### Table of films with (100) faces: maximum atomic spin moment and density of states near the Fermi level

The table lists the maximum atomic spin moment and density of states near the Fermi level of 12 films with (100) faces. All values were calculated with r2SCAN in VASP 6.6.1. The crystal structures were relaxed beforehand with PBEsol. This is a different method.

```
crystal          crystal structure                     film  max. spin moment of an atom (μB)  DOS within 0.2 eV of the Fermi level (states/eV per atom)
BaCo2Ge2(100)               I4/mmm                    4.0 Å                              1.19                                                      0.566
CoPdGe(100)                 P4/nmm                    7.1 Å                              1.75                                                      0.549
Cr3SbP2(100)                     –   8 Å, Sb at the surface                              1.80                                                      0.704
Co3IrRu2(100)                    –   9 Å, Ir at the surface                              1.85                                                      1.053
CoNi2Cu2Ir(100)                  –  12 Å, Ir at the surface                              1.93                                                      0.787
CoPd(100)                     Pmmn                    6.6 Å                              2.23                                                      0.791
Fe2As(100)                  P4/nmm                    8.9 Å                              2.79                                                      0.804
Fe2Ni5(100)                   C2/m                    5.0 Å                              3.04                                                      1.015
Mn2Ga5(100)                 P4/mbm                    4.3 Å                              3.16                                                      0.616
MgMn2InGe2(100)                  –   8 Å, In at the surface                              3.46                                                      0.498
MgMnGe(100)                 P4/nmm                    3.8 Å                              3.49                                                      0.599
MnFeCo(100)                   I4mm                    5.6 Å                              3.94                                                      0.710
```

Of all entries, the density of states near the Fermi level of Co3IrRu2(100) is highest (1.053 states/eV per atom). That of MgMn2InGe2(100) is lowest (0.498 states/eV per atom). No clear tendency links the maximum atomic spin moment to the density of states near the Fermi level in these data. A mean density of states near the Fermi level of 0.553 states/eV per atom is obtained for the 4 crystals that contain germanium. The remaining crystals give 0.810 states/eV per atom.